# Elastic constant C33, Debye temperature and minimum optical phonon frequency for a set of crystals that contain silicon

The elastic constant C33, Debye temperature and minimum optical phonon frequency listed here for 14 crystals that contain silicon are calculated values. We obtained them with HSE06 in the unnamed code.

```
crystal             C33 (GPa)  elastic Debye temperature (K)  min. optical phonon at Γ (cm⁻¹)
NbMoSi4 (P4/mmm)          485                            738                              192
WSi2 (I4/mmm)             595                            641                              264
ScSiO (R-3m)              195                            633                              154
VMoSi2C4 (P3m1)           457                            591                               95
TaMoSi (P-62m)            388                            474                               96
LuSiO (R-3m)              194                            408                               96
ZrTa2SiC4 (P3m1)          259                            387                               66
LaZnSi (P6_3/mmc)         124                            385                              103
HfTa2SiC4 (P3m1)          272                            376                               65
BaAuSi2Ge (I4mm)          121                            317                               92
CdCuAgSiS4 (I-4)           80                            286                               50
NaCdAgSiS4 (I-4)           72                            251                               47
Ba6SiGeO2 (P4/mmm)         82                            247                               27
BaMgSi3 (I-4m2)            60                            238                              117
```

The highest minimum optical phonon frequency here is that of WSi2, 264 cm⁻¹, and the lowest is that of Ba6SiGeO2, 27 cm⁻¹. Across the table, a higher Debye temperature tends to go with a higher minimum optical phonon frequency. ZrTa2SiC4 and BaMgSi3 are an example where the tendency fails: the Debye temperature of ZrTa2SiC4 is higher (387 K against 238 K), and still its minimum optical phonon frequency, 66 cm⁻¹, is lower than the 117 cm⁻¹ found for BaMgSi3. VMoSi2C4 and LaZnSi also go against the tendency. The Debye temperature of VMoSi2C4 is 591 K and that of LaZnSi is 385 K, while their minimum optical phonon frequencies are 95 cm⁻¹ and 103 cm⁻¹, so the minimum optical phonon frequency of VMoSi2C4 is lower.